**Films with (11-20) faces that contain oxygen compared by surface energy and mean nearest-neighbour distance**

Here we collect 8 films with (11-20) faces that contain oxygen and list their surface energy and mean nearest-neighbour distance. All values were calculated with MACE-MPA-0, using MACE.

```
crystal        crystal structure    film  surface energy (J/m²)  mean nearest-neighbour distance (Å)
Ag2O(11-20)            CdI2 type  12.8 Å                  0.796                               2.2992
NaCoO2(11-20)               R-3m   4.4 Å                  0.913                               1.9626
CoPtO2(11-20)               R-3m   8.6 Å                  0.979                               1.9500
CaSnO3(11-20)                R-3  11.0 Å                  1.139                               2.1085
LiOsO3(11-20)               R-3c  10.2 Å                  1.258                               1.8946
AlCuO2(11-20)           P6_3/mmc   7.2 Å                  1.289                               1.8427
WO3(11-20)                P6/mmm   4.9 Å                  1.502                               1.8581
LiAlO2(11-20)               R-3m   5.7 Å                  1.818                               1.8613
```

Compare surface energy and mean nearest-neighbour distance and you find that the higher the surface energy, the smaller the mean nearest-neighbour distance, in most but not all cases. LiAlO2(11-20) and AlCuO2(11-20) run against this: LiAlO2(11-20) has the higher surface energy (1.818 J/m² against 1.289 J/m²), yet its mean nearest-neighbour distance is larger (1.8613 Å against 1.8427 Å). If we sort the table by surface energy, LiAlO2(11-20) comes out on top with 1.818 J/m² and Ag2O(11-20) at the bottom with 0.796 J/m².